Using GPAW with TASK, minimum direct gaps were computed for 8 crystals that contain tellurium, and these values make up the table below. All geometries come from an earlier relaxation with r2SCAN+rVV10. Unlike the other columns, the mean atomic mass comes from the chemical formula, not from the calculations.

| crystal | minimum direct gap (eV) | mean atomic mass (u) |
|---|---|---|
| W4Te7Se (Pm) | 1.03 | 142.3 |
| W3Te5Se (Cm) | 1.26 | 140.9 |
| W3Te5S (Cm) | 1.25 | 135.7 |
| W3Te5O (Cm) | 1.12 | 133.9 |
| GeBiSbTe4 (Cm) | 0.50 | 130.5 |
| Sn2TeSe (Pmn2_1) | 1.41 | 111.0 |
| ScGe2SbTe5 (P3m1) | 0.40 | 105.6 |
| MgSnTeS (R3m) | 1.90 | 75.7 |

- The minimum direct gap ranges from 0.40 eV for ScGe2SbTe5 up to 1.90 eV for MgSnTeS.
- Comparing mean atomic mass with minimum direct gap row by row, no consistent pattern appears.
- Consider the series W3Te5O 1.12 eV, W3Te5S 1.25 eV, W3Te5Se 1.26 eV. One element is replaced by the next heavier member of its group each time, and each step raises the minimum direct gap.

Calculations of this kind do not show whether all of these crystals can be made, and some of them exist only on paper.